We use PySCF with LDA to calculate the work function and density of states near the Fermi level of 7 films with (11-20) faces. The table shows the results. The crystal structures come from an earlier relaxation with PBE.

| crystal | crystal structure | film | work function (eV) | DOS within 0.2 eV of the Fermi level (states/eV per atom) |
|---|---|---|---|---|
| TaN(11-20) | – | 10 Å, Ta at the surface | 4.94 | 0.4 |
| CdSnTe2(11-20) | R-3m | 6.7 Å | 4.87 | 0.4 |
| SnGeSiC(11-20) | P3m1 | 5.6 Å | 5.05 | 0.4 |
| PdPtBiSb(11-20) | P3m1 | 6.4 Å | 4.84 | 0.6 |
| GeSn2Pb(11-20) | P3m1 | 6.9 Å | 4.57 | 0.3 |
| NbN(11-20) | WC type | 8.9 Å | 4.42 | 0.5 |
| SnC(11-20) | P3m1 | 5.4 Å | 4.60 | 0.5 |

The density of states near the Fermi level does not follow the work function in any clear way here. At 5.05 eV, the work function of SnGeSiC(11-20) is the largest work function in the table. The smallest work function belongs to NbN(11-20), with 4.42 eV.